**Results for ionisation energy, minimum direct gap and electron affinity of films with (001) faces**

This table contains 9 films with (001) faces. Their ionisation energy, minimum direct gap and electron affinity were computed in VASP with HSE06. The crystal structures had been relaxed with PBE before these calculations were made.

\begin{tabular}{lrrrrr}
\hline
crystal & crystal structure & film & ionisation energy (eV) & minimum direct gap (eV) & electron affinity (eV) \\
\hline
PbS(001) & rock salt & 9.0 Å & 4.88 & 1.54 & 3.345 \\
Ge(001) & P4\_32\_12 & 10.7 Å, H-capped & 5.38 & 1.74 & 3.692 \\
SnO2(001) & rutile & 6.5 Å & 8.15 & 2.22 & 5.926 \\
GeSnO4(001) & P2/c & 7.6 Å & 8.57 & 2.31 & 6.260 \\
TiO2(001) & rutile & 7.4 Å & 6.65 & 3.12 & 3.599 \\
SrO(001) & rock salt & 7.8 Å & 4.53 & 3.34 & 1.187 \\
NaLuO2(001) & I4\_1/amd & 7.5 Å & 5.40 & 4.07 & 1.349 \\
ScAlO3(001) & Pnma & 9.9 Å & 7.43 & 5.16 & 2.290 \\
SiO2(001) & P4\_12\_12 & 12.4 Å & 9.34 & 5.43 & 3.940 \\
\hline
\end{tabular}

The highest ionisation energy in the table is found for SiO2(001) (9.34 eV), the lowest for SrO(001) (4.53 eV). A tendency is seen for the ionisation energy to rise with the electron affinity: a larger electron affinity mostly goes with a higher ionisation energy. Against the trend, a larger electron affinity is found for Ge(001) than for ScAlO3(001) (3.692 eV and 2.290 eV), whereas the ionisation energy of Ge(001) is lower: 5.38 eV, compared with 7.43 eV.